**Defect formation energy and maximum gap near the Fermi level for a set of point defects in crystals that contain germanium**

This table holds calculated defect formation energy and maximum gap near the Fermi level for 12 point defects in crystals that contain germanium. The method is PBE, the program Quantum ESPRESSO 7.5.

\begin{tabular}{lrrrr}
\hline
crystal & crystal structure & defect & defect formation energy (eV) & max. gap near the Fermi level (eV) \\
\hline
Si7Ge3 & Cm & Ge-on-Si antisite (site 7 of 7), cell of 30 atoms & -0.03 & 0.6 \\
Si3Ge & R3m & Si-on-Ge antisite, cell of 28 atoms & 0.01 & 0.6 \\
SiGe & Cm & Ge-on-Si antisite (site 4 of 5), cell of 30 atoms & 0.04 & 0.6 \\
Mg2GeO4 & P-3m1 & Li interstitial, cell of 29 atoms & 0.23 & 3.1 \\
Si2Ge & Imm2 & Cu interstitial, cell of 31 atoms & 1.52 & 0.3 \\
GeBiSbTe4 & – & Te vacancy (next to 3 Bi and 3 Ge), sheet, cell of 27 atoms & 1.87 & 0.3 \\
CsRbGeF6 & F-43m & O interstitial, cell of 37 atoms & 2.32 & 3.5 \\
Si4GeC5 & Cm & Ge-on-C antisite (site 5 of 5), cell of 30 atoms & 3.93 & 0.9 \\
Si3GeC4 & P3m1 & C vacancy (site 4 of 4), cell of 31 atoms & 3.95 & 0.2 \\
TiPtGe & half-Heusler & Ti vacancy, cell of 23 atoms & 4.00 & 0.5 \\
Si2GeN4 & Cc & Ge vacancy, cell of 27 atoms & 7.99 & 2.4 \\
MgZnGe2O6 & R3 & Ge vacancy (site 1 of 2), cell of 39 atoms & 9.88 & 2.3 \\
\hline
\end{tabular}

At 9.88 eV, the defect formation energy of the Ge vacancy in MgZnGe2O6 is the highest in the table. At -0.03 eV, that of the Ge-on-Si antisite in Si7Ge3 is the lowest. In this table, defect formation energy and maximum gap near the Fermi level show no clear relation. Defect energies are for neutral defects, with atoms exchanged with the pure elements.